# Crystals that contain gold and their calculated bulk modulus and linear thermal expansion coefficient at 300 K

For 12 crystals that contain gold we calculated the bulk modulus and linear thermal expansion coefficient at 300 K with PBEsol, using VASP 6.6.1, and the results are collected in the table below.

| crystal | bulk modulus (GPa) | linear thermal expansion at 300 K (×10⁻⁶/K) |
|---|---|---|
| Al3GaAu2 (Pn-3m) | 110.75 | 11.29 |
| TiAu (P4/nmm) | 162.39 | 9.54 |
| TaAu (P4/mmm) | 219.48 | 8.71 |
| Li2InAu (F-43m) | 63.30 | 20.34 |
| Au3Pt (Cu3Au type) | 199.13 | 12.15 |
| Y3CuAu2 (P-3m1) | 90.17 | 12.34 |
| AgAu3 (Cu3Au type) | 160.76 | 14.63 |
| MgAu (CsCl type) | 93.32 | 19.08 |
| Li2AgAu (Heusler) | 60.79 | 28.67 |
| Cu6AuPt (Fm-3m) | 184.95 | 12.25 |
| CuAu3 (Cu3Au type) | 172.98 | 14.71 |
| Y3Cu2Au (P-3m1) | 83.82 | 12.31 |

- The bulk modulus tends to run against the linear thermal expansion coefficient at 300 K, being lower for most crystals whose linear thermal expansion coefficient at 300 K is larger.
- CuAu3 and Al3GaAu2 go against this tendency: with a linear thermal expansion coefficient at 300 K of 14.71 ×10⁻⁶/K, CuAu3 exceeds Al3GaAu2 (11.29 ×10⁻⁶/K) in this respect, yet its bulk modulus, 172.98 GPa, is higher than that of Al3GaAu2, 110.75 GPa.
- Y3CuAu2 and Cu6AuPt have nearly the same linear thermal expansion coefficient at 300 K (12.34 ×10⁻⁶/K and 12.25 ×10⁻⁶/K), yet their bulk modulus differs clearly, 90.17 GPa against 184.95 GPa.